Here we summarize PET-OMAD-S calculations in UPET of the lattice parameter a, longitudinal speed of sound and bulk modulus for 10 crystals of space group P-42m that contain antimony.

```
crystal      a (Å)  longitudinal speed of sound (km/s)  bulk modulus (GPa)
Ga2In2Sb3P    6.13                                3.83               49.76
Mg3Sb2As2P2   6.17                                3.92               49.46
Al4Bi2SbAs    6.11                                3.95               48.38
AlGa2InSb4    6.22                                3.95               48.43
In4SbAsP2     6.08                                4.09               54.18
Al2GaInSb4    6.24                                4.10               48.72
Al6GaBSb8     6.03                                4.51               54.67
Ga4SbAs2P     5.72                                4.65               61.95
Al4SbAs2P     5.74                                5.59               65.91
Al4SbAsP2     5.69                                5.95               69.40
```

Of all the crystals listed, Al4SbAsP2 has the highest longitudinal speed of sound (5.95 km/s) and Ga2In2Sb3P the lowest (3.83 km/s). On the whole, a higher bulk modulus goes with a higher longitudinal speed of sound, but not in every case. Compare Ga2In2Sb3P and Al4Bi2SbAs. The bulk modulus is higher for Ga2In2Sb3P (49.76 GPa against 48.38 GPa), but the longitudinal speed of sound of Ga2In2Sb3P is lower (3.83 km/s against 3.95 km/s), contrary to the trend. Averaged over the 4 crystals that contain indium, the longitudinal speed of sound is 3.99 km/s. For the rest of the table it is 4.76 km/s.